This table collects calculated band gaps for 11 crystals that contain silicon, obtained with PBE in GPAW 26.7.0. Structure relaxation had been done separately with PBEsol. Unlike the other columns, the mean atomic mass is not calculated but taken from the formula.

\begin{tabular}{lrrr}
\hline
crystal & structure & mean atomic mass (u) & band gap (eV) \\
\hline
CePt2Si2 & P4/nmm & 117.29 & 0.000 \\
NiPd2RuSi2 & P3m1 & 71.46 & 0.000 \\
Ti3TaSi4 & Pm & 54.61 & 0.000 \\
CoNi6IrSi8 & Pm & 51.75 & 0.000 \\
Co4Si3Ge & R3 & 49.08 & 0.000 \\
Hf2Si3GeN8 & Pm & 44.71 & 2.173 \\
BaSiO3 & Amm2 & 42.68 & 3.156 \\
Si11Ge & P3m1 & 31.80 & 0.363 \\
ZnSiN2 & R3m & 30.37 & 0.736 \\
Si2SnO6 & C222 & 30.10 & 3.345 \\
Ti3SiO8 & Immm & 24.97 & 1.615 \\
\hline
\end{tabular}

As a tendency, the band gap and the mean atomic mass move in opposite directions. The tendency does not hold for Hf2Si3GeN8 and Si11Ge. Although Hf2Si3GeN8 has a larger band gap, 2.173 eV against 0.363 eV, its mean atomic mass of 44.71 u is higher than the 31.80 u of Si11Ge. BaSiO3 and ZnSiN2 also depart from the tendency. Although BaSiO3 has the larger band gap of the two (3.156 eV against 0.736 eV), its mean atomic mass of 42.68 u is higher than the 30.37 u found for ZnSiN2. Averaged over the 3 crystals that contain oxygen, the band gap is 2.705 eV. The remaining crystals average 0.409 eV.